### Results for films that contain aluminium: band gap, ionisation energy and electron affinity

We calculated the band gap, ionisation energy and electron affinity of 9 films that contain aluminium with PBEsol+D3, using SIESTA 5.4.2, and collect the results here. The structures used here come from an earlier relaxation with PBEsol.

| crystal | crystal structure | film | band gap (eV) | ionisation energy (eV) | electron affinity (eV) |
|---|---|---|---|---|---|
| LiAlO2(001) | P4_12_12 | 4.7 Å | 3.5 | 6.160 | 2.62 |
| LiAlS2(11-20) | P3m1 | 11.3 Å | 2.3 | 5.889 | 3.59 |
| AlB2N3(100) | I-4m2 | 5.4 Å | 1.9 | 5.722 | 3.80 |
| GaAlN2(11-20) | P3m1 | 4.7 Å | 1.6 | 5.464 | 3.83 |
| AlIn3P4(11-20) | P3m1 | 6.1 Å | 1.2 | 5.432 | 4.24 |
| AlGa2As2P(11-20) | P3m1 | 5.9 Å | 0.3 | 5.213 | 4.94 |
| Al3Ga2Sb4As(11-20) | R3m | 4.3 Å | 1.4 | 4.992 | 3.60 |
| AlGaAg2As2I2(100) | C2 | 6.1 Å | 1.2 | 4.736 | 3.49 |
| AlGaInSb3(100) | Imm2 | 11.1 Å | 0.5 | 4.492 | 4.00 |

The band gap is largest for LiAlO2(001), with 3.5 eV, and smallest for AlGa2As2P(11-20), with 0.3 eV. There is a tendency for the band gap and the ionisation energy to rise together, so a larger band gap usually comes with a higher ionisation energy. One exception is AlGaAg2As2I2(100), with a band gap of 1.2 eV and an ionisation energy of 4.736 eV, compared with AlGa2As2P(11-20), with a band gap of 0.3 eV and an ionisation energy of 5.213 eV. Its band gap is larger, but its ionisation energy is lower. If we split the table, the 5 crystals that contain gallium come to a mean band gap of 1.0 eV, compared with 2.2 eV for the remaining ones.